Table of substitution energy and maximum gap near the Fermi level for selenium-doped crystals that contain arsenic

The table lists substitution energy and maximum gap near the Fermi level for 10 selenium-doped crystals that contain arsenic, calculated with r2SCAN in GPAW 26.7.0.

\begin{tabular}{lrrrr}
\hline
crystal & crystal structure & defect & substitution energy (eV) & max. gap near the Fermi level (eV) \\
\hline
AlIn2As3 & I-4m2 & Se-doped, cell of 30 atoms & 0.47 & 0.664 \\
K4Na4AsPCl2 & Pm & Se-doped, cell of 24 atoms & 0.61 & 0.620 \\
Ca3AsCl3 & Pm-3m & Se-doped, cell of 28 atoms & 2.51 & 2.303 \\
Al4SbAs2P & P-42m & Se-doped, cell of 32 atoms & 0.62 & 0.931 \\
AlGaSbAs & R3m & Se-doped, cell of 28 atoms & 0.02 & 0.974 \\
B6AsP5 & Cm & Se-doped, cell of 24 atoms & 2.48 & 1.129 \\
Ga3Sb2As & I-4m2 & Se-doped, cell of 30 atoms & 0.30 & 0.229 \\
GaB5As6 & Cm & Se-doped, cell of 36 atoms & 1.69 & 0.467 \\
B5As2P3 & Imm2 & Se-doped, cell of 30 atoms & 2.51 & 1.117 \\
Ca2AsCl & P3m1 & Se-doped, cell of 36 atoms & 1.84 & 2.110 \\
\hline
\end{tabular}

Crystals whose substitution energy is higher tend to have a larger maximum gap near the Fermi level as well. An exception: Se-doped GaB5As6 has the higher substitution energy (1.69 eV against 0.02 eV for Se-doped AlGaSbAs) but a smaller maximum gap near the Fermi level (0.467 eV against 0.974 eV). Mean substitution energy: 0.31 eV for the 3 crystals that contain antimony, 1.73 eV for the others. These defects carry no charge, and their energies assume atoms exchanged with the pure elements.